For 7 films with (100) faces, the density of states near the Fermi level, mean nearest-neighbour distance and net spin moment per atom were calculated with PBEsol in the unnamed code and are given in the table.

```
crystal              crystal structure                     film  DOS within 0.2 eV of the Fermi level (states/eV per atom)  mean nearest-neighbour distance (Å)  net moment per atom (μB)
CoCu2(100)                        C2/m                   12.2 Å                                                       1.05                               2.4538                     0.500
V8Au(100)                       I4/mmm                    8.9 Å                                                       1.10                               2.4836                     0.331
Sr2FeClO3(100)                  P4/nmm                    9.7 Å                                                       0.22                               2.2301                     0.621
FeCoB2(100)                     Pmn2_1                    6.0 Å                                                       0.64                               1.9154                     0.293
FeNi(100)                         C2/m                    8.1 Å                                                       1.00                               2.4311                     1.660
Co3Ru3Si3Ge2Sn(100)                  –  14 Å, Sn at the surface                                                       0.57                               2.3410                     0.073
CrNi3(100)                      I4/mmm                    3.5 Å                                                       1.44                               2.3744                     0.616
```

The mean nearest-neighbour distance ranges from 1.9154 Å for FeCoB2(100) to 2.4836 Å for V8Au(100). The mean nearest-neighbour distance mostly increases along with the density of states near the Fermi level. CrNi3(100) does not follow this tendency. Compared with CoCu2(100), it has the higher density of states near the Fermi level (1.44 states/eV per atom against 1.05 states/eV per atom), but the smaller mean nearest-neighbour distance (2.3744 Å against 2.4538 Å).